This table gives the density of states near the Fermi level and Fermi velocity of 11 crystals that contain gold as calculated with PBEsol in FLEUR MaX-R8.1. Structural relaxation was not part of these runs. It had been done before, with PBE. The mean atomic mass in the table is not a calculated result but follows directly from the formula.

```
crystal   structure  DOS within 0.2 eV of the Fermi level (states/eV per atom)  mean Fermi velocity (×10⁵ m/s)  mean atomic mass (u)
CdAu      CsCl type                                                        0.3                          14.955                 154.7
AgAu         P4/mmm                                                        0.3                          12.099                 152.4
Ga2AgAu     Heusler                                                        0.4                          11.550                 111.1
AgAuSn2       P-3m1                                                        0.4                           9.993                 135.6
AgAu2Sn       F-43m                                                        0.3                           9.416                 155.1
InAuPdPt       Pmm2                                                        0.3                           8.286                 153.3
Au2Pd        I4/mmm                                                        0.4                           7.764                 166.8
NiAuSb2       P-3m1                                                        0.4                           6.715                 124.8
MnAu      CsCl type                                                        0.6                           6.384                 126.0
NbAu         P4/mmm                                                        1.0                           5.151                 144.9
Hf2Au        I4/mmm                                                        0.4                           4.842                 184.7
```

Crystals with a higher Fermi velocity tend to have a lower density of states near the Fermi level. Compare Ga2AgAu with InAuPdPt: although Ga2AgAu has the higher Fermi velocity, 11.550 ×10⁵ m/s as opposed to 8.286 ×10⁵ m/s, its density of states near the Fermi level (0.4 states/eV per atom) is higher than that of InAuPdPt (0.3 states/eV per atom).

Likewise, the Fermi velocity of MnAu is higher than that of Hf2Au, with 6.384 ×10⁵ m/s against 4.842 ×10⁵ m/s, while the density of states near the Fermi level of MnAu is higher, at 0.6 states/eV per atom against 0.4 states/eV per atom. In the Fermi velocity column, the top value is found for CdAu and the bottom value for Hf2Au, 14.955 ×10⁵ m/s and 4.842 ×10⁵ m/s respectively.